Calculated density of states near the Fermi level and density of crystals that contain lead

Calculations with rev-vdW-DF2 in VASP give the density of states near the Fermi level and density of 11 crystals that contain lead, collected in the table.

| crystal | structure | DOS within 0.2 eV of the Fermi level (states/eV per atom) | density (g/cm³) |
|---|---|---|---|
| SiGe2Pb | P-4m2 | 0.120 | 5.857 |
| AlPbTe | R-3m | 0.550 | 6.191 |
| InPbTe | R-3m | 0.224 | 6.495 |
| TiPbSeC | P3m1 | 0.431 | 6.935 |
| GaPbTe | R-3m | 0.536 | 6.955 |
| CuPb2Cl2O2 | I4/mmm | 0.146 | 7.585 |
| AlPd3Pb2Br2 | Imm2 | 0.351 | 7.837 |
| CrPb2N2 | I4/mmm | 0.356 | 8.446 |
| Ge2Pb5C3 | P3m1 | 0.288 | 8.629 |
| GePb3C6 | R3m | 0.193 | 8.659 |
| GePb3C4 | Pmm2 | 0.344 | 9.025 |

At the extremes of density of states near the Fermi level lie AlPbTe, with 0.550 states/eV per atom, and SiGe2Pb, with 0.120 states/eV per atom. The data give no clear link between the density of states near the Fermi level and the density. Going down the group for the varied element, the density of states near the Fermi level decreases at every step (AlPbTe 0.550 states/eV per atom, GaPbTe 0.536 states/eV per atom, InPbTe 0.224 states/eV per atom).

Calculations of this kind do not establish whether all of these crystals can be synthesised, and some exist only on paper.